The table below lists the gap between filled and empty levels and maximum atomic spin moment of 9 point defects in crystals that contain zirconium, all calculated with PBEsol in Quantum ESPRESSO.

| crystal | crystal structure | defect | gap between filled and empty levels (eV) | max. spin moment of an atom (μB) |
|---|---|---|---|---|
| Zr2HfTiO8 | C222 | 25% V | 0.206 | 0.7 |
| ZrHfSi2O8 | Cm | 25% V | 0.422 | 0.7 |
| ZrHfGeSnO8 | I-4 | Al-doped, cell of 48 atoms | 0.000 | 0.1 |
| ZrHf2TiO8 | P-42m | Ta-doped, cell of 24 atoms | 0.000 | 0.2 |
| ZrHf3O8 | Amm2 | F-doped, cell of 24 atoms | 0.000 | 0.2 |
| ZrHfGe2O8 | I-4m2 | Al-doped, cell of 36 atoms | 0.000 | 0.1 |
| ZrTiMn2O6 | R3 | Mn-on-Ti antisite, cell of 40 atoms | 0.592 | 3.9 |
| ZrHfO4 | I-4m2 | Zr vacancy, cell of 29 atoms | 0.216 | 0.5 |
| BaSrZrTiO6 | P4_2/m | V-doped, cell of 40 atoms | 0.116 | 0.7 |

The gap between filled and empty levels and the maximum atomic spin moment move together for most of these crystals, a larger gap between filled and empty levels generally coming with a larger maximum atomic spin moment. One pair that breaks the pattern is the Zr vacancy in ZrHfO4 and V-doped BaSrZrTiO6. Although the Zr vacancy in ZrHfO4 has a larger gap between filled and empty levels (0.216 eV, compared with 0.116 eV for V-doped BaSrZrTiO6), its maximum atomic spin moment is smaller (0.5 μB, compared with 0.7 μB).